Using PBE in GPAW, we calculated the density of states near the Fermi level and Fermi velocity of 10 crystals that contain copper, and the results are collected in the table below. Each structure had first been relaxed with LDA, a separate method from that used for the calculations themselves. The mean atomic mass needs no calculation of this kind, as it follows from the formula alone.

```
crystal   structure  DOS within 0.2 eV of the Fermi level (states/eV per atom)  mean atomic mass (u)  mean Fermi velocity (×10⁵ m/s)
InCoCuAu      F-43m                                                       0.66                   109                             4.5
Cu2NCl           C2                                                       0.41                    44                             3.7
GaCuSe2      P4/mmm                                                       0.39                    73                             7.7
Cu2BrN           C2                                                       0.54                    55                             4.7
ZnCu           R-3m                                                       0.27                    64                            11.5
Cu2NF         P-4m2                                                       0.31                    40                             3.7
TiNiCu         I4mm                                                       0.46                    57                             3.6
NiCuRh2          Cm                                                       1.45                    82                             2.1
Cu2IN         I-4m2                                                       0.65                    67                             3.4
Co2NiCu          Cm                                                       1.08                    60                             2.3
```

As a loose trend, the density of states near the Fermi level is lower in those crystals whose Fermi velocity is higher. The comparison of InCoCuAu with TiNiCu goes against the trend. With 4.5 ×10⁵ m/s to 3.6 ×10⁵ m/s, InCoCuAu has the higher Fermi velocity, but with 0.66 states/eV per atom to 0.46 states/eV per atom, its density of states near the Fermi level is the higher of the two.